Listed below are the band gap and mean nearest-neighbour distance of 9 crystals that contain scandium, as calculated with r2SCAN+rVV10 in VASP.

```
crystal             band gap (eV)  mean nearest-neighbour distance (Å)
ScRh3 (Cu3Au type)            0.0                                2.753
ScIn3 (Cu3Au type)            0.0                                3.166
Sc2O3 (R-3c)                  4.7                                2.067
Sc3PbB (Pm-3m)                0.0                                2.528
Mg3Sc (P6_3/mmc)              0.0                                3.142
ScRhGe (P-62m)                0.0                                2.611
Th3Sc (Cu3Au type)            0.0                                3.503
YScGaN3 (I4mm)                1.0                                2.139
ThSc3 (Cu3Au type)            0.0                                3.340
```

On the whole, mean nearest-neighbour distance and band gap move in opposite directions: where the mean nearest-neighbour distance is larger, the band gap tends to be smaller. The largest mean nearest-neighbour distance in the table belongs to Th3Sc, at 3.503 Å, and the smallest to Sc2O3, at 2.067 Å.